### Crystals of space group Cmmm: net spin moment per atom, density of states near the Fermi level and degree of spin polarisation near the Fermi level

The net spin moment per atom, density of states near the Fermi level and degree of spin polarisation near the Fermi level of 18 crystals of space group Cmmm were calculated with PBE. The program was VASP. The results are in the table. The mean atomic mass needs no calculation of the crystal. The formula is enough.

```
crystal    net moment per atom (μB)  DOS within 0.2 eV of the Fermi level (states/eV per atom)  degree of spin polarisation (%)  mean atomic mass (u)
NiRu                            0.1                                                        1.8                                8                  79.9
TbNi4Si                         1.0                                                        1.4                               57                  70.3
Ag2Ir3Ru5                       0.2                                                        1.3                                0                 129.8
Fe3Co2Pd                        2.1                                                        1.0                               73                  65.3
Fe4Co3Pt                        2.1                                                        1.0                               70                  74.4
Fe3Co2Pt                        2.1                                                        1.0                               72                  80.1
Fe2CoPd                         1.9                                                        0.9                               68                  69.3
Fe5CuPt2                        1.8                                                        0.8                               59                  91.6
TaFeSe4                         0.3                                                        0.8                               29                  92.1
VTeO                            0.5                                                        0.7                               76                  64.8
TaVSe4                          0.3                                                        0.7                               74                  91.3
FeNiF4                          0.4                                                        0.7                                1                  31.8
Fe4Ni3Pt                        1.6                                                        0.6                               47                  74.3
Fe5Pt                           2.3                                                        0.6                               48                  79.1
GdGa2Ni                         1.8                                                        0.6                                4                  88.8
MgFeF4                          0.7                                                        0.6                              100                  26.0
VBiSe2O2                        0.1                                                        0.5                               30                  75.0
Cu2AgF4                         0.1                                                        0.5                               96                  44.4
```

Compare the net spin moment per atom with the degree of spin polarisation near the Fermi level. No clear pattern appears.